## Point defects in crystals that contain palladium: change in volume per atom and distance to the site's neighbours

Below you'll find the change in volume per atom and distance to the site's neighbours of 16 point defects in crystals that contain palladium. Everything was calculated in UPET 0.3.1 at the PET-OMAD-S level.

```
crystal      crystal structure                                                               defect  change in volume (%)  mean distance to neighbours (Å)
Ti2ZnPd                 P4/mmm    Co-doped, −1% biaxial strain in the (001) plane, cell of 32 atoms                -0.997                           2.8459
V3Pd                     Pm-3n                                                             8.33% Mo                 1.196                           2.7797
ZnPd                    P4/mmm                                           Pt-doped, cell of 32 atoms                 0.122                           2.7057
PdGe                      Pnma                                                             12.5% Si                -1.002                           2.5939
Au2PdSn3                 P-3m1                                                               25% Zn                 0.673                           2.7648
PdPt                      R-3m                                           Pb-doped, cell of 32 atoms                 1.632                           2.8062
Pd4Si3Ge                    R3                                           As-doped, cell of 32 atoms                 0.537                           2.8255
HfPdSi                    Pnma                                                               25% Zr                 0.466                           3.0326
BaPd2AsP                P4/mmm                                                              12.5% S                -0.240                           2.5463
NiPd2PtGe4                  Pm                                                             12.5% As                 0.628                           2.5352
PdBi                 NiAs type                                           Cd-doped, cell of 32 atoms                -0.767                           2.8133
ZnAl4Pd                   I222  Ga-doped, −1.2% biaxial strain in the (100) plane, cell of 24 atoms                 0.404                           2.6432
NiPdSi                   P-62m                                                             11.1% Pt                 0.144                           2.6294
CuAg2Pd3Sn2               Pmm2                                                               25% As                -1.256                           2.8006
PdSe                    P4_2/m                                           Bi-doped, cell of 32 atoms                 2.425                           2.8021
LaPd2Ge2                I4/mmm                                                               25% Ga                 0.289                           2.5219
```

The range of distance to the site's neighbours runs from 2.5219 Å for LaPd2Ge2 with 25% Ga up to 3.0326 Å for HfPdSi with 25% Zr. Sorting by distance to the site's neighbours doesn't put change in volume per atom in any recognisable order here. Of the crystals listed, 4 contain germanium. Their distance to the site's neighbours averages 2.6191 Å, against 2.7641 Å for the remaining ones. The distance to the site's neighbours of Cd-doped PdBi is 2.8133 Å, that of Bi-doped PdSe is 2.8021 Å, so hardly any difference. Their change in volume per atom, though, is -0.767 % versus 2.425 %.